Table of longitudinal speed of sound, minimum optical phonon frequency and lattice parameter a for crystals of space group Pm-3

Below are calculated values of longitudinal speed of sound, minimum optical phonon frequency and lattice parameter a for 16 crystals of space group Pm-3. All calculations used MACE-MPA-0 in MACE 0.3.16.

| crystal | longitudinal speed of sound (km/s) | min. optical phonon at Γ (cm⁻¹) | a (Å) |
|---|---|---|---|
| Cr6SiAs | 7.2 | 137.4 | 4.5166 |
| CuPtMo6 | 6.0 | 58.5 | 4.9809 |
| V6RuGe | 6.4 | 116.1 | 4.7302 |
| Nb6ZnSn | 4.7 | 53.1 | 5.2614 |
| CoCuW6 | 4.8 | 72.6 | 4.9183 |
| Cr6CdGe | 5.8 | 99.1 | 4.6887 |
| Nb6HgSn | 4.6 | 73.9 | 5.3276 |
| CoPtMo6 | 5.8 | 61.0 | 4.9585 |
| AlGaW6 | 5.4 | 101.2 | 4.9912 |
| V6NiCu | 5.5 | 85.3 | 4.6768 |
| Nb6InSn | 4.9 | 74.5 | 5.3400 |
| RhIrW6 | 5.1 | −39.5 | 4.9630 |
| AlGaMo6 | 6.7 | 124.4 | 4.9722 |
| CoCuMo6 | 6.3 | 101.2 | 4.9243 |
| Nb6CoCu | 5.6 | 120.8 | 5.0935 |
| Hf6GaPb | 3.3 | 51.5 | 5.5462 |

As a rule, the longitudinal speed of sound is higher for the crystals whose minimum optical phonon frequency is higher. AlGaW6 departs from the tendency relative to CuPtMo6: a higher minimum optical phonon frequency (101.2 cm⁻¹ against 58.5 cm⁻¹) with a lower longitudinal speed of sound (5.4 km/s against 6.0 km/s).

The comparison of Nb6HgSn with RhIrW6 gives another exception. The values of minimum optical phonon frequency are 73.9 cm⁻¹ for Nb6HgSn and −39.5 cm⁻¹ for RhIrW6, and those of longitudinal speed of sound are 4.6 km/s and 5.1 km/s. The minimum optical phonon frequency of Nb6HgSn is thus higher, while its longitudinal speed of sound is lower. Cr6SiAs has the highest longitudinal speed of sound in the table, 7.2 km/s, and Hf6GaPb the lowest, 3.3 km/s. Negative entries in the phonon frequency table represent imaginary frequencies. Where these occur, the structure is dynamically unstable as given.